Calculated formation energy and mean nearest-neighbour distance across crystals of three elements

We compute the formation energy and mean nearest-neighbour distance of 14 crystals of three elements with PBE, using VASP, and collect the results in the table.

| crystal | formation energy (eV/atom) | mean nearest-neighbour distance (Å) |
|---|---|---|
| MnZnF4 (I4_1/a) | −2.2865 | 1.998 |
| Na2GeO3 (Cmc2_1) | −1.7994 | 1.963 |
| LuAlO3 (P3m1) | −3.1243 | 1.931 |
| Ru4Ge3Sn (R3) | −0.1643 | 2.516 |
| CsAgCl2 (Cmcm) | −1.2485 | 2.817 |
| Si6SnPb9 (P3m1) | 0.4183 | 2.752 |
| Ti3TaSi4 (Fmmm) | −0.4519 | 2.612 |
| TiVGa5 (Pmc2_1) | −0.3021 | 2.690 |
| Zr5C2N3 (C2/m) | −1.4700 | 2.300 |
| Ta3SnSe6 (P6_3/mcm) | −0.7580 | 2.648 |
| GeSnTe4 (Cmmm) | 0.1672 | 2.872 |
| Al8NiCu3 (C2) | −0.2386 | 2.497 |
| Ni4SiGe3 (Pm) | −0.3493 | 2.340 |
| GaIn10Ge (C2) | 0.0561 | 3.254 |

The mean nearest-neighbour distance reaches its maximum for GaIn10Ge (3.254 Å) and its minimum for LuAlO3 (1.931 Å). Where the mean nearest-neighbour distance is larger, the formation energy is usually higher too. An exception is CsAgCl2, whose mean nearest-neighbour distance of 2.817 Å is larger than that of Ru4Ge3Sn (2.516 Å), while its formation energy, −1.2485 eV/atom, is lower than that of Ru4Ge3Sn, −0.1643 eV/atom.